The table lists the bulk modulus, longitudinal speed of sound, lattice parameter a and minimum optical phonon frequency of 10 crystals with the cubic Laves structure, calculated with SevenNet-0 in SevenNet 0.13.0.

| crystal | bulk modulus (GPa) | longitudinal speed of sound (km/s) | a (Å) | min. optical phonon at Γ (cm⁻¹) |
|---|---|---|---|---|
| ZrFe2 | 147.08 | 5.3 | 7.05 | 136.06 |
| ZrMn2 | 173.02 | 5.0 | 7.03 | 97.35 |
| ZrCo2 | 166.82 | 5.2 | 6.93 | 95.81 |
| TaFe2 | 158.16 | 4.2 | 6.79 | 83.63 |
| ThNi2 | 126.18 | 3.4 | 7.31 | 72.84 |
| ZrV2 | 138.05 | 4.7 | 7.36 | 40.25 |
| GdCd2 | 43.66 | 2.7 | 8.41 | 30.30 |
| KPb2 | 21.32 | 2.2 | 9.61 | -27.13 |
| KSn2 | 30.84 | 3.1 | 9.22 | -55.41 |
| KP2 | 89.10 | 6.5 | 7.72 | -474.61 |

ZrFe2 has the highest minimum optical phonon frequency in the table, at 136.06 cm⁻¹, and KP2 the lowest, at -474.61 cm⁻¹. Crystals with a higher bulk modulus mostly have a higher minimum optical phonon frequency as well.

The trend fails for ZrCo2 against ZrFe2: ZrCo2 leads in bulk modulus (166.82 GPa against 147.08 GPa), but its minimum optical phonon frequency is lower (95.81 cm⁻¹ against 136.06 cm⁻¹). KP2 also breaks the pattern. It has the higher bulk modulus (89.10 GPa against 21.32 GPa for KPb2), yet its minimum optical phonon frequency is lower (-474.61 cm⁻¹ against -27.13 cm⁻¹).

The phonon table reports each imaginary frequency with a minus sign. This signals that the structure, in this form, is not stable.